## Table of density of states near the Fermi level, lattice parameter a and Fermi velocity for crystals of space group R-3m

We calculate the density of states near the Fermi level, lattice parameter a and Fermi velocity of 6 crystals of space group R-3m with PBE+D4, using CP2K, and collect the results in the table below.

```
crystal  DOS within 0.2 eV of the Fermi level (states/eV per atom)  a (Å)  mean Fermi velocity (×10⁵ m/s)
GaInAs2                                                       0.55   3.89                             7.8
S                                                             0.44   3.58                            15.1
AlGa                                                          0.40   2.92                            14.3
ZnAu                                                          0.30   2.90                            10.9
ZnCu                                                          0.27   2.65                            11.5
ZnAg                                                          0.27   2.86                            12.7
```

If you sort by density of states near the Fermi level, the Fermi velocities come out with no clear pattern. S has the highest Fermi velocity in the table, 15.1 ×10⁵ m/s, and GaInAs2 has the lowest, 7.8 ×10⁵ m/s.